We calculated the minimum direct gap and effective electron mass for 9 crystals of two elements and collected the results in the table below. The method was r2SCAN, and the program was Quantum ESPRESSO. We did not relax the structures in this step. They had already been relaxed with r2SCAN+D3(BJ).

```
crystal  structure  minimum direct gap (eV)  electron mass (mₑ)
HBr         Cmc2_1                    5.128                0.38
SiH          P-3m1                    2.322                0.30
MoS2      P6_3/mmc                    1.762                0.63
BeCl2         Ibam                    7.412                0.62
BeBr2         Ibam                    6.027                0.55
SiBr4       P2_1/c                    4.592                0.69
BeI2          Ibam                    4.810                0.88
WS2       P6_3/mmc                    1.865                0.56
HCl         Cmc2_1                    6.371                0.46
```

Of all the crystals, BeCl2 had the largest minimum direct gap (7.412 eV), while MoS2 had the smallest (1.762 eV). We also compared the minimum direct gap with the effective electron mass, but in this table the two showed no clear relation.